Computed ionisation energy, electron affinity and band gap of films with (11-20) faces

This table covers 13 films with (11-20) faces. The columns give ionisation energy, electron affinity and band gap, calculated with LDA using GPAW. All structures come from an earlier relaxation with r2SCAN.

```
crystal	crystal structure	film	ionisation energy (eV)	electron affinity (eV)	band gap (eV)
GaAlAs2(11-20)	P3m1	4.0 Å	5.65	3.8	1.880
AlP(11-20)	wurtzite	11.6 Å	5.90	4.1	1.813
GaAlN2(11-20)	P3m1	4.7 Å	5.72	4.2	1.570
Si2Ge(11-20)	P3m1	5.8 Å, H-capped	4.75	3.2	1.513
CdSiTeC(11-20)	R3m	3.9 Å	5.62	4.3	1.368
AlGa2Sb2As(11-20)	P3m1	4.2 Å	5.30	4.0	1.321
BeCdHgSe3(11-20)	P3m1	8.1 Å	5.87	4.6	1.266
Si5Sn(11-20)	P3m1	7.9 Å, H-capped	4.80	3.7	1.095
TiSi3C4(11-20)	P3m1	7.8 Å	4.91	4.2	0.755
AlGa2Sb3(11-20)	P3m1	8.8 Å	4.72	4.0	0.721
PbTe(11-20)	NiAs type	9.0 Å	4.61	3.9	0.683
SrAl2GaAs(11-20)	P3m1	4.2 Å	4.09	3.4	0.668
Ba2TlPCl2(11-20)	P-6m2	8.9 Å	3.15	2.7	0.413
```

The electron affinity ranges from 2.7 eV for Ba2TlPCl2(11-20) to 4.6 eV for BeCdHgSe3(11-20). Crystals with a higher ionisation energy mostly have a larger electron affinity as well. One exception involves GaAlAs2(11-20) and TiSi3C4(11-20). Of the two, GaAlAs2(11-20) has the higher ionisation energy, 5.65 eV to 4.91 eV. Its electron affinity, at 3.8 eV, is smaller than the 4.2 eV of TiSi3C4(11-20). AlP(11-20) and CdSiTeC(11-20) are another exception. AlP(11-20) has the higher ionisation energy, at 5.90 eV against 5.62 eV. Yet its electron affinity is smaller, at 4.1 eV against 4.3 eV.